For 6 crystals of space group P4/mmm, the Drude plasma energy and c-axis product of resistivity and mean free path were computed with PW91 in VASP. The table shows them. Unlike the other columns, the mean atomic mass follows directly from the formula.

```
crystal  Drude plasma energy (eV)  mean atomic mass (u)  c-axis product of resistivity and mean free path (×10⁻¹⁶ Ω m²)
HfTaC2                      6.464                 95.87                                                            9.05
AuPd                        6.234                151.69                                                           12.70
PtIr                        8.276                193.65                                                            3.66
TiAl2Rh                     4.632                 51.19                                                           15.78
LiMg                        6.983                 15.62                                                            9.68
TaAl2Rh                     5.134                 84.46                                                           15.52
```

On the whole, the c-axis product of resistivity and mean free path is smaller where the Drude plasma energy is higher. Compare LiMg with HfTaC2: Drude plasma energy 6.983 eV against 6.464 eV, c-axis product of resistivity and mean free path 9.68 ×10⁻¹⁶ Ω m² against 9.05 ×10⁻¹⁶ Ω m². The Drude plasma energy of LiMg is higher, and still its c-axis product of resistivity and mean free path is larger. The Drude plasma energy is highest for PtIr (8.276 eV) and lowest for TiAl2Rh (4.632 eV).